This table holds calculated densities of states near the Fermi level for 13 crystals that contain boron. The method is LDA, the program GPAW. These calculations use structures previously relaxed with PBEsol. Unlike the other columns, the mean atomic mass comes from the formula alone.

```
crystal	structure	DOS within 0.2 eV of the Fermi level (states/eV per atom)	mean atomic mass (u)
CrNiB8	P2/m	0.263	19.7
CrRuB8	P2/m	0.287	24.0
MoB4	Immm	0.084	27.8
AlFe2B2	Cmmm	0.644	32.1
CoNiB2	P2_1/m	0.466	34.8
ZnSnB4	Pmmm	0.225	37.9
Mn2B	I4/mcm	0.780	40.2
FeNi3B2	Fmm2	0.799	42.3
Co2B	I4/mcm	1.103	42.9
Al3BSb4	Pmm2	0.330	72.3
InBSbAs	Pmm2	0.475	80.6
GaIn2BSb4	Pm	0.054	99.7
Ta2B	I4/mcm	0.482	124.2
```

The density of states near the Fermi level ranges from 0.054 states/eV per atom for GaIn2BSb4 to 1.103 states/eV per atom for Co2B. No clear link between mean atomic mass and density of states near the Fermi level appears in these data.